Calculated mean nearest-neighbour distance, electron affinity and ionisation energy of films with (11-20) faces that contain arsenic

Each of the 11 films with (11-20) faces that contain arsenic in the table was calculated with PBEsol in VASP, and the rows give the resulting mean nearest-neighbour distance, electron affinity and ionisation energy.

```json
[
  {"crystal": "CdAs2O6(11-20)", "crystal structure": "P-31m", "film": "9.8 Å", "mean nearest-neighbour distance (Å)": 1.840, "electron affinity (eV)": 6.17, "ionisation energy (eV)": 7.67},
  {"crystal": "Al5As3P2(11-20)", "crystal structure": "R3m", "film": "4.0 Å", "mean nearest-neighbour distance (Å)": 2.351, "electron affinity (eV)": 3.83, "ionisation energy (eV)": 5.79},
  {"crystal": "AlInAsP(11-20)", "crystal structure": "R3m", "film": "4.1 Å", "mean nearest-neighbour distance (Å)": 2.386, "electron affinity (eV)": 3.72, "ionisation energy (eV)": 5.57},
  {"crystal": "Al4GaSb2As3(11-20)", "crystal structure": "R3m", "film": "4.2 Å", "mean nearest-neighbour distance (Å)": 2.470, "electron affinity (eV)": 3.82, "ionisation energy (eV)": 5.37},
  {"crystal": "Ga3SbAs2(11-20)", "crystal structure": "P3m1", "film": "4.1 Å", "mean nearest-neighbour distance (Å)": 2.440, "electron affinity (eV)": 3.83, "ionisation energy (eV)": 5.09},
  {"crystal": "Ga3In2As4P(11-20)", "crystal structure": "R3m", "film": "6.1 Å", "mean nearest-neighbour distance (Å)": 2.449, "electron affinity (eV)": 4.74, "ionisation energy (eV)": 5.05},
  {"crystal": "In2B2AsP3(11-20)", "crystal structure": "–", "film": "7 Å, As at the surface", "mean nearest-neighbour distance (Å)": 2.100, "electron affinity (eV)": 4.40, "ionisation energy (eV)": 4.94},
  {"crystal": "MgSiAs2(11-20)", "crystal structure": "P3m1", "film": "8.0 Å", "mean nearest-neighbour distance (Å)": 2.361, "electron affinity (eV)": 4.32, "ionisation energy (eV)": 4.93},
  {"crystal": "AlIn2Sb2As(11-20)", "crystal structure": "P3m1", "film": "8.9 Å", "mean nearest-neighbour distance (Å)": 2.650, "electron affinity (eV)": 3.98, "ionisation energy (eV)": 4.83},
  {"crystal": "In2SbAs(11-20)", "crystal structure": "R3m", "film": "8.9 Å", "mean nearest-neighbour distance (Å)": 2.675, "electron affinity (eV)": 4.02, "ionisation energy (eV)": 4.75},
  {"crystal": "BiAs(11-20)", "crystal structure": "R3m", "film": "8.4 Å", "mean nearest-neighbour distance (Å)": 2.787, "electron affinity (eV)": 4.42, "ionisation energy (eV)": 4.47}
]
```

Of all crystals in the table, BiAs(11-20) has the largest mean nearest-neighbour distance, at 2.787 Å, and CdAs2O6(11-20) the smallest, at 1.840 Å. The ionisation energy and the mean nearest-neighbour distance move mostly in opposite directions: a higher ionisation energy usually goes with a smaller mean nearest-neighbour distance. Al4GaSb2As3(11-20) and MgSiAs2(11-20) go against this tendency: Al4GaSb2As3(11-20) has the higher ionisation energy (5.37 eV against 4.93 eV), yet its mean nearest-neighbour distance is larger, 2.470 Å against 2.361 Å.